For 12 crystals of four elements I calculated the formation energy and volume per atom with HSE06, running the calculations in VASP 6.6.1. The results are in the table that follows. The mean atomic mass is not a result of the calculations. It follows from the formula.

```
crystal             formation energy (eV/atom)  volume per atom (Å³)  mean atomic mass (u)
Ga2CdPbAs4 (I-42m)                       -0.23                26.056                  94.8
CdAg2GeTe4 (I-42m)                       -0.27                32.393                 113.9
Zn4CdSe3S2 (R3m)                         -0.85                22.922                  67.5
MgCd3Se2S2 (R3m)                         -0.92                26.513                  72.9
Mg2Zn3Se4S (R3m)                         -1.10                23.637                  59.3
SrGe2PbO6 (R-3m)                         -1.83                11.128                  53.6
LaAlAg2O4 (C2/m)                         -1.99                15.013                  55.7
Ba2TaAsO6 (Fm-3m)                        -2.54                14.142                  62.7
LaAl2BiO6 (P-3m1)                        -2.58                13.123                  49.8
MgNbVO6 (Cm)                             -2.68                11.694                  29.3
LaYAl2O6 (P-3m1)                         -3.31                12.551                  37.8
Zr2HfTiO8 (C222)                         -3.55                13.393                  44.7
```

I find the largest volume per atom for CdAg2GeTe4, 32.393 Å³, and the smallest for SrGe2PbO6, 11.128 Å³. A higher mean atomic mass usually goes with a larger volume per atom here. Compare SrGe2PbO6 with LaYAl2O6. Although SrGe2PbO6 has the higher mean atomic mass, 53.6 u against 37.8 u, its volume per atom of 11.128 Å³ is smaller than that of LaYAl2O6, 12.551 Å³. Of the crystals in the table, 7 contain oxygen. Their mean volume per atom is 13.006 Å³, while the others average 26.304 Å³. Calculations of this kind do not show whether all of these crystals can be made, and some of them exist only on paper.